# The minimum direct gap and ionisation energy of films that contain tin, as calculated

Listed below are 9 films that contain tin with their minimum direct gap and ionisation energy. All values were calculated with RPBE in GPAW. Before these calculations, the structures were relaxed with PBE.

| crystal | crystal structure | film | minimum direct gap (eV) | ionisation energy (eV) |
|---|---|---|---|---|
| SnPbTe2(110) | P4/mmm | 19.4 Å | 0.7 | 4.2 |
| Ge2Sn2Te3Se(010) | Cm | 8.6 Å | 0.9 | 4.4 |
| SiSn(110) | zinc blende | 10.7 Å, H-capped | 1.3 | 4.4 |
| SiSnC2(11-20) | P6_3mc | 6.7 Å | 0.7 | 4.7 |
| SiGeSn2(11-20) | R3m | 4.3 Å, H-capped | 2.1 | 4.8 |
| ZrSnSe4(110) | Imma | 8.2 Å | 0.4 | 5.7 |
| ZnSnO3(100) | C2/m | 6.3 Å | 0.7 | 6.1 |
| SnSiO4(100) | P-42_1m | 9.1 Å | 1.9 | 7.2 |
| GeSnO4(100) | Cmmm | 16.3 Å | 0.6 | 7.7 |

Within this table, the minimum direct gap gives no clear indication of the ionisation energy. A mean minimum direct gap of 1.5 eV is found for the 4 crystals that contain silicon, compared with 0.7 eV for the rest.